# Copper-doped crystals: substitution energy, density of states near the Fermi level, distance to the site's neighbours and change in volume per atom

The table lists substitution energy, density of states near the Fermi level, distance to the site's neighbours and change in volume per atom for 10 copper-doped crystals. All values were calculated with r2SCAN in the unnamed code.

\begin{tabular}{lrrrrrr}
\hline
crystal & crystal structure & defect & substitution energy (eV) & DOS within 0.4 eV of the Fermi level (states/eV per atom) & mean distance to neighbours (Å) & change in volume (\%) \\
\hline
AgAu7 & Fm-3m & Cu-doped, cell of 32 atoms & 0.09 & 0.27 & 2.86 & -0.897 \\
Ta3Au & Pm-3n & Cu-doped, cell of 32 atoms & 0.47 & 1.02 & 2.83 & -0.755 \\
TaNi5 & F-43m & Cu-doped, cell of 24 atoms & 0.03 & 0.74 & 2.74 & 0.417 \\
Pt & fcc & Cu-doped, cell of 27 atoms & -0.56 & 1.35 & 2.74 & -0.778 \\
Ir3Mo & P6\_3/mmc & Cu-doped, cell of 24 atoms & 1.05 & 0.62 & 2.72 & -0.489 \\
V3Pt & Pm-3n & Cu-doped, cell of 32 atoms & 2.00 & 1.15 & 2.63 & -0.765 \\
SrNi2Ge & P6\_3/mmc & Cu-doped, cell of 32 atoms & 0.21 & 0.56 & 2.46 & 0.415 \\
CoPdIr2Si8 & Cmmm & Cu-doped, cell of 24 atoms & 2.11 & 0.21 & 2.44 & -0.888 \\
MnAlCo2 & Heusler & Cu-doped, cell of 32 atoms & 1.05 & 0.69 & 2.43 & 0.570 \\
CoSi & CsCl type & Cu-doped, cell of 32 atoms & 1.94 & 0.47 & 2.42 & 0.646 \\
\hline
\end{tabular}

Of all crystals listed, Cu-doped AgAu7 has the largest distance to the site's neighbours (2.86 Å) and Cu-doped CoSi the smallest (2.42 Å). The substitution energy and the distance to the site's neighbours tend to move in opposite directions in this table. The tendency does not hold for Cu-doped V3Pt and Cu-doped MnAlCo2. Here Cu-doped V3Pt has the higher substitution energy, 2.00 eV against 1.05 eV, but a larger distance to the site's neighbours, 2.63 Å against 2.43 Å. Defect energies are given for neutral defects. Atoms are exchanged with the pure elements.